This table gathers calculated values of maximum atomic spin moment and maximum zone-centre phonon frequency without LO shift for 8 crystals that contain oxygen. The calculations used HSE06 and were run in the unnamed code.

| crystal | structure | max. spin moment of an atom (μB) | max. phonon at Γ, no LO shift (cm⁻¹) |
|---|---|---|---|
| NiAgO2 | R-3m | 1.252 | 594.97 |
| NiCuO2 | R-3m | 1.390 | 670.15 |
| NiAuO2 | R-3m | 1.428 | 609.26 |
| CoSnO3 | R-3 | 2.698 | 643.49 |
| MnPdO2 | R-3m | 3.712 | 588.59 |
| BiFeO3 | R3c | 4.065 | 674.71 |
| Ba2TaFeO6 | Fm-3m | 4.214 | 809.17 |
| MnO | wurtzite | 4.315 | 467.87 |

Across these crystals, the maximum zone-centre phonon frequency without LO shift gives little guide to the maximum atomic spin moment. Down a single group of the periodic table, the maximum atomic spin moment goes up and down: NiCuO2 1.390 μB, NiAgO2 1.252 μB, NiAuO2 1.428 μB.